The table lists the formation energy and band gap of 11 crystals that contain strontium, calculated with r2SCAN in VASP. Mean atomic masses are taken from the chemical formula rather than from the calculations.

| crystal | structure | formation energy (eV/atom) | mean atomic mass (u) | band gap (eV) |
|---|---|---|---|---|
| SrMnPb2 | I4/mmm | -0.266 | 139.24 | 0.00 |
| SrHg2AsP | P4mm | -0.317 | 118.94 | 0.00 |
| Sr2MgPd2 | C2/c | -0.585 | 82.48 | 0.00 |
| SrCd2AsP | P4mm | -0.603 | 83.67 | 1.07 |
| SrZn2AsP | P4mm | -0.697 | 64.86 | 0.53 |
| SrCaCd4As4 | C2/m | -0.760 | 87.70 | 0.68 |
| BaSrPb2O6 | P4/mmm | -1.888 | 73.53 | 0.00 |
| BaSrCuO3 | Pmmn | -2.274 | 56.08 | 0.00 |
| Sr2AlBiO6 | P4/mmm | -2.430 | 50.72 | 0.00 |
| Sr2LaTaO6 | P4/mmm | -3.027 | 59.11 | 0.00 |
| BaSr2V3O9 | P-3m1 | -3.032 | 40.63 | 0.00 |

There is a broad tendency for the mean atomic mass and the formation energy to rise together, with some exceptions. Compare SrCaCd4As4 and Sr2MgPd2: the mean atomic mass is higher for SrCaCd4As4 (87.70 u as opposed to 82.48 u), yet the formation energy of SrCaCd4As4 is lower, at -0.760 eV/atom against -0.585 eV/atom. Moving one element down its group gives the series SrZn2AsP -0.697 eV/atom, SrCd2AsP -0.603 eV/atom, SrHg2AsP -0.317 eV/atom. The formation energy goes up at each step.